### Table of maximum zone-centre phonon frequency without LO shift, density, lattice parameter a and minimum optical phonon frequency: crystals of the NiAs type

For 12 crystals of the NiAs type I calculated the maximum zone-centre phonon frequency without LO shift, density, lattice parameter a and minimum optical phonon frequency with PBE, using VASP. The results are in the table.

```
crystal  max. phonon at Γ, no LO shift (cm⁻¹)  density (g/cm³)  a (Å)  min. optical phonon at Γ (cm⁻¹)
TaN                                       650             15.0  2.969                           112.16
TaGe                                      274             12.4  3.086                            95.72
NiP                                       316              5.9  3.444                           101.94
LiBr                                      377              3.5  3.860                            70.09
SiC                                       758              3.9  2.871                           159.69
TiSe                                      252              6.1  3.421                           166.08
ZrSe                                      213              7.0  3.525                           158.81
CuBi                                      186             10.3  4.422                            53.31
KI                                        133              3.0  4.974                            44.39
BaO                                       412              6.1  3.812                            74.53
FeSe                                      201              7.0  3.827                            94.34
TaP                                       414             11.1  3.296                           142.92
```

Of all entries, KI comes out with the largest lattice parameter a (4.974 Å). The smallest lattice parameter a is that of SiC, at 2.871 Å. Sorting by minimum optical phonon frequency roughly reverses the order by lattice parameter a, since higher minimum optical phonon frequencies tend to come with smaller lattice parameters a.

One pair that does not fit is ZrSe (minimum optical phonon frequency 158.81 cm⁻¹, lattice parameter a 3.525 Å) and TaGe (minimum optical phonon frequency 95.72 cm⁻¹, lattice parameter a 3.086 Å). The minimum optical phonon frequency of ZrSe is higher, and still its lattice parameter a is larger. I see the same break in the pattern for TiSe compared with TaN. TiSe has a higher minimum optical phonon frequency, 166.08 cm⁻¹ to 112.16 cm⁻¹, while its lattice parameter a (3.421 Å) is larger than that of TaN (2.969 Å). Among the entries, 3 crystals contain tantalum. Their mean lattice parameter a is 3.117 Å, while the others average 3.795 Å.

Volumes from PBE tend to be a little larger than measured ones, which makes the densities a little too low.